Below are 13 point defects in crystals that contain silicon with their change in volume per atom and distance to the site's neighbours, all computed at the MACE-MPA-0 level using MACE 0.3.16.

| crystal | crystal structure | defect | change in volume (%) | mean distance to neighbours (Å) |
|---|---|---|---|---|
| MgSiO3 | Cmcm | 16.7% Bi | 27.977 | 2.45 |
| Nb2Si3C5 | R3m | 25% Ta | -0.300 | 2.06 |
| MoSiGe | Cmcm | 12.5% W | -0.121 | 2.68 |
| Cu2SiS3 | Cmc2_1 | Se-doped, cell of 36 atoms | 1.040 | 2.38 |
| NiSi | Pnma | 6.25% Fe | -0.222 | 2.47 |
| Si2GeSn | P3m1 | 25% Mg | -1.237 | 2.56 |
| NiRuSi2 | Pmn2_1 | 12.5% Al | 0.949 | 2.52 |
| Si3GeSn2 | P3m1 | 25% P | -5.457 | 2.40 |
| TiSi | Cmmm | 25% Ge, +1.2% biaxial strain in the (100) plane | 2.398 | 2.76 |
| SiO2 | C2 | 25% Al | 11.710 | 1.76 |
| SiCO4 | C222_1 | 6.25% N | -0.785 | 1.34 |
| FeSi | P2_13 | 6.25% Co | -0.203 | 2.52 |
| YNbSi2O8 | I-4m2 | 25% Ga | 3.161 | 1.84 |

For these crystals, knowing the distance to the site's neighbours says little about the change in volume per atom. The 4 crystals that contain oxygen have a mean distance to the site's neighbours of 1.85 Å, the others 2.48 Å. The largest distance to the site's neighbours in the table belongs to TiSi with 25% Ge (2.76 Å), the smallest to SiCO4 with 6.25% N (1.34 Å).